**Point defects in crystals that contain phosphorus: outward shift of the neighbours and defect formation energy**

We ran PBE calculations in VASP for 7 point defects in crystals that contain phosphorus. The table shows the resulting outward shift of the neighbours and defect formation energy.

```
crystal    crystal structure                                                       defect  mean outward shift of neighbours (Å)  defect formation energy (eV)
In4Sb3P                 Pmm2                   Sb vacancy (site 1 of 2), cell of 31 atoms                                 -0.16                         2.125
Si3P4                  I-43d                                  P vacancy, cell of 27 atoms                                 -0.33                         1.878
In2SbP                  P3m1          In vacancy (next to 3 P and 1 Sb), cell of 35 atoms                                 -0.20                         2.533
NaSrIn3P4              P-43m                           P-on-In antisite, cell of 36 atoms                                 -0.26                         2.055
AlGaPN                   R3m                                  P vacancy, cell of 27 atoms                                 -0.17                         1.664
Cu3P                   P-3c1          Cu vacancy (next to 9 Cu and 3 P), cell of 23 atoms                                 -0.09                        -0.112
Al3GaAs3P                R3m  Al-on-As antisite (next to 3 Al and 1 Ga), cell of 32 atoms                                  0.07                         2.960
```

The outward shift of the neighbours is largest for the Al-on-As antisite in Al3GaAs3P, with 0.07 Å, and smallest for the P vacancy in Si3P4, with -0.33 Å. We see no clear link between the outward shift of the neighbours and the defect formation energy here. The energies refer to neutral defects. Atoms added or removed come from or go to the pure elements.